# Crystals of space group Ama2: longitudinal speed of sound, Debye temperature and volume per atom

The following values are calculated, not measured: longitudinal speed of sound, Debye temperature and volume per atom for 9 crystals of space group Ama2, obtained with PET-MAD-S 1.6 in UPET.

| crystal | longitudinal speed of sound (km/s) | elastic Debye temperature (K) | volume per atom (Å³) |
|---|---|---|---|
| ZnBeGeSnP4 | 5.81 | 415.7 | 20.1 |
| Mg2AlAgS4 | 5.54 | 314.2 | 22.0 |
| TaW3 | 4.54 | 322.3 | 16.7 |
| ZnCu2GeSe4 | 4.23 | 264.4 | 21.8 |
| ZnCu2PbS4 | 3.86 | 237.9 | 20.5 |
| Al2CuAgTe4 | 3.65 | 192.6 | 29.3 |
| Ba2SnS4 | 3.58 | 206.9 | 30.8 |
| Cu2HgGeTe4 | 3.22 | 168.0 | 29.0 |
| CuAg2AsSe4 | 2.96 | 146.1 | 23.8 |

The volume per atom and the Debye temperature broadly move in opposite directions. Crystals with a larger volume per atom mostly have a lower Debye temperature. This does not hold for Ba2SnS4 and CuAg2AsSe4. Although the volume per atom of Ba2SnS4 is larger (30.8 Å³ compared with 23.8 Å³), its Debye temperature is higher (206.9 K compared with 146.1 K). For ZnBeGeSnP4 the volume per atom is 20.1 Å³, and for ZnCu2PbS4 it is 20.5 Å³, so the two are close. Their Debye temperatures, however, are 415.7 K and 237.9 K. A mean volume per atom of 20.8 Å³ is found for the 3 crystals that contain zinc, compared with 25.3 Å³ for the remainder.